### Calculated density of states near the Fermi level and work function of films with (100) faces

Listed are 10 films with (100) faces with their density of states near the Fermi level and work function, as calculated with HSE06 in the unnamed code. All structures are those obtained by prior relaxation with r2SCAN.

| crystal | crystal structure | film | DOS within 0.2 eV of the Fermi level (states/eV per atom) | work function (eV) |
|---|---|---|---|---|
| La2SbTe3(100) | P4/nmm | 4.4 Å | 0.39 | 5.376 |
| ZrNi2Si2(100) | I4/mmm | 9.3 Å | 0.45 | 4.572 |
| ZnGaCuIr(100) | I-4m2 | 9.5 Å | 0.23 | 4.444 |
| In3SbTe2(100) | Immm | 6.5 Å | 0.48 | 4.358 |
| BaPt4Si4(100) | I4/m | 12.7 Å | 0.26 | 4.127 |
| Ta2Ni3(100) | P4/nmm | 7.8 Å | 0.58 | 4.122 |
| Nb8In(100) | I4/mmm | 9.8 Å | 0.87 | 3.896 |
| V2In(100) | I4/mmm | 4.7 Å | 0.51 | 3.533 |
| CaNiGe(100) | P4/nmm | 8.3 Å | 0.46 | 3.280 |
| LaMg2Zn2(100) | I4/mmm | 6.5 Å | 0.63 | 3.242 |

LaMg2Zn2(100) has the smallest work function (3.242 eV), and La2SbTe3(100) the largest (5.376 eV). Density of states near the Fermi level and work function tend to move in opposite directions, a higher density of states near the Fermi level mostly going with a smaller work function. The tendency does not hold for Ta2Ni3(100) and CaNiGe(100): the density of states near the Fermi level of Ta2Ni3(100) is higher (0.58 states/eV per atom against 0.46 states/eV per atom), while its work function is larger (4.122 eV against 3.280 eV). The comparison of La2SbTe3(100) with ZnGaCuIr(100) also runs counter to the tendency. The density of states near the Fermi level of La2SbTe3(100) is higher (0.39 states/eV per atom against 0.23 states/eV per atom), while its work function (5.376 eV) is larger than that of ZnGaCuIr(100) (4.444 eV).